A survey of crystals of space group R3: computed elastic constant C13 and elastic constant C33

Calculations with UPET 0.3.1 at the PET-OMAD-S level supply the elastic constant C13 and elastic constant C33 of the 11 crystals of space group R3 assembled in the table.

| crystal | C13 (GPa) | C33 (GPa) |
|---|---|---|
| SrGaSb | 27.0 | 65.0 |
| Ga6SbAs4P | 26.1 | 133.9 |
| Li7BiO6 | 50.4 | 149.3 |
| Zr3Sn3N8 | 63.2 | 157.0 |
| Na2TiMoO6 | 55.9 | 184.5 |
| TiAg2WO6 | 103.1 | 207.1 |
| Li2TiMoO6 | 64.0 | 215.8 |
| Al3Ga3WO12 | 164.0 | 324.8 |
| Co3PdSi4 | 151.4 | 352.2 |
| Co3PtSi4 | 161.6 | 363.5 |
| Co3NiSi4 | 146.3 | 369.3 |

The data suggest that the elastic constant C33 is generally higher in crystals whose elastic constant C13 is higher. One departure from the trend concerns Al3Ga3WO12 and Co3NiSi4. Although the elastic constant C13 of Al3Ga3WO12 is higher, at 164.0 GPa compared with 146.3 GPa, its elastic constant C33 is lower, 324.8 GPa against 369.3 GPa. Along the series Co3NiSi4 146.3 GPa, Co3PdSi4 151.4 GPa, Co3PtSi4 161.6 GPa, where only one element changes down a group of the periodic table, the elastic constant C13 rises at every step. The 3 crystals that contain silicon have a mean elastic constant C13 of 153.1 GPa, compared with 69.2 GPa for the remainder.